# Computed effective electron mass and volume per atom for a set of crystals that contain magnesium

This section turns to 9 crystals that contain magnesium, whose effective electron mass and volume per atom were computed with r2SCAN as implemented in VASP 6.6.1 and are listed in the table that follows.

| crystal | electron mass (mₑ) | volume per atom (Å³) |
|---|---|---|
| MgSiO3 (Cmcm) | 0.393 | 8.1 |
| Mg3Zn3Al4N8 (C2) | 0.245 | 11.2 |
| Mg2SnO4 (I-42d) | 0.342 | 13.2 |
| Ca3Mg5C16 (Fmmm) | 0.471 | 14.5 |
| MgCd2S3 (P3m1) | 0.198 | 24.5 |
| Ca3MgSe4 (Pm-3m) | 0.212 | 25.0 |
| MgCdGe2As4 (P222_1) | 0.056 | 25.0 |
| Mg4CdSe5 (R3m) | 0.200 | 26.7 |
| Mg5Te3Se2 (Cm) | 0.207 | 30.5 |

In most cases, a crystal whose effective electron mass is larger than that of another has the smaller volume per atom of the two, though some pairs depart from this pattern. Mg5Te3Se2 runs against this tendency: its effective electron mass of 0.207 mₑ is larger than that of MgCdGe2As4 (0.056 mₑ), yet its volume per atom, 30.5 Å³, is larger than the 25.0 Å³ found for MgCdGe2As4. Within this set, Ca3Mg5C16 has the largest effective electron mass, at 0.471 mₑ, whereas MgCdGe2As4 has the smallest effective electron mass, at 0.056 mₑ.